For 10 molybdenum vacancies we compute the maximum shift of a host atom and outward shift of the neighbours with GFN1-xTB, using tblite, and collect the results in the table below.

| crystal | crystal structure | defect | max. shift of a host atom (Å) | mean outward shift of neighbours (Å) |
|---|---|---|---|---|
| WMoSe2S2 | P-6m2 | Mo vacancy, −1.5% biaxial strain in the (0001) plane, cell of 23 atoms | 0.226 | -0.19 |
| Mo4TeSe7 | P3m1 | Mo vacancy (site 1 of 4), cell of 47 atoms | 0.477 | -0.18 |
| WMoSe3S | P3m1 | Mo vacancy, −2% biaxial strain in the (0001) plane, cell of 23 atoms | 0.233 | -0.18 |
| WMoSe4 | P-6m2 | Mo vacancy, −1.2% biaxial strain in the (0001) plane, cell of 23 atoms | 0.291 | -0.18 |
| WMoSeS3 | P3m1 | Mo vacancy (next to 3 S and 3 Se), cell of 35 atoms | 0.208 | -0.07 |
| W2Mo2Se7S | Cm | Mo vacancy (site 1 of 2), cell of 23 atoms | 0.668 | -0.02 |
| TiWMo2Se8 | P-6m2 | Mo vacancy, cell of 35 atoms | 0.115 | 0.01 |
| NbMoS4 | P-6m2 | Mo vacancy, cell of 23 atoms | 0.108 | 0.01 |
| WMoS4 | – | Mo vacancy, sheet, cell of 35 atoms | 0.101 | 0.03 |
| NbWMo2S8 | P3m1 | Mo vacancy (site 2 of 2), cell of 35 atoms | 0.096 | 0.04 |

For the outward shift of the neighbours, the Mo vacancy in NbWMo2S8 marks the upper end of the table at 0.04 Å, and the Mo vacancy in WMoSe2S2 marks the lower end at -0.19 Å. The table shows a general tendency for the maximum shift of a host atom to drop as the outward shift of the neighbours grows. One exception concerns the Mo vacancy in W2Mo2Se7S and the Mo vacancy in WMoSe2S2: the Mo vacancy in W2Mo2Se7S has the larger outward shift of the neighbours, -0.02 Å compared with -0.19 Å, but its maximum shift of a host atom, 0.668 Å, is larger than the 0.226 Å of the Mo vacancy in WMoSe2S2. The 7 crystals that contain selenium have a mean outward shift of the neighbours of -0.12 Å, the others one of 0.03 Å.